**Results for sheets that contain tellurium: density of states near the Fermi level and energy above the bulk**

The table below lists the density of states near the Fermi level and energy above the bulk of 8 sheets that contain tellurium, which I calculated with r2SCAN+rVV10 in VASP 6.6.1.

```
crystal          form  DOS within 0.2 eV of the Fermi level (states/eV per atom)  energy above the bulk (J/m²)
PtTe         4 layers                                                        0.5                          0.66
ReTeS    single layer                                                        0.9                          0.48
ReWTeS3      2 layers                                                        0.4                          0.39
Ti2Te2C      2 layers                                                        0.8                          0.37
HfTaTe4      2 layers                                                        0.5                          0.37
MnGeTe3      2 layers                                                        0.4                          0.34
Ge2Te3       4 layers                                                        0.3                          0.34
Si2Te        2 layers                                                        0.1                          0.33
```

The energy above the bulk ranged from 0.33 J/m² for Si2Te up to 0.66 J/m² for PtTe. Crystals with a higher energy above the bulk mostly had a higher density of states near the Fermi level as well. PtTe and Ti2Te2C did not fit this. The energy above the bulk of PtTe was higher (0.66 J/m² against 0.37 J/m²), but its density of states near the Fermi level was lower, 0.5 states/eV per atom against 0.8 states/eV per atom.